Calculations with MACE-MPA-0 in MACE gave the volume per atom and density of 8 crystals that contain palladium. The table below shows the results. The mean atomic mass is not a calculated result. It follows from the chemical formula.

```
crystal       structure  volume per atom (Å³)  mean atomic mass (u)  density (g/cm³)
InAu2Pd            P3m1                  18.7                 153.8           13.624
Pd3Rh5Mo           Imm2                  14.7                 103.3           11.682
NiPd               C2/m                  13.3                  82.6           10.320
Co2PdB             Pnma                  10.6                  58.8            9.230
MnFeNi5Pd          Amm2                  12.0                  63.8            8.862
LaPdSn     half-Heusler                  27.7                 121.3            7.284
PdSi              I-4m2                  15.5                  67.3            7.210
Sr2InPd2           C2/c                  26.5                 100.6            6.306
```

The volume per atom ranges from 10.6 Å³ for Co2PdB to 27.7 Å³ for LaPdSn. Most crystals with a larger volume per atom also show a higher mean atomic mass. The tendency does not hold for LaPdSn and InAu2Pd. The volume per atom of LaPdSn is larger: 27.7 Å³ against 18.7 Å³. But its mean atomic mass is lower: 121.3 u against 153.8 u.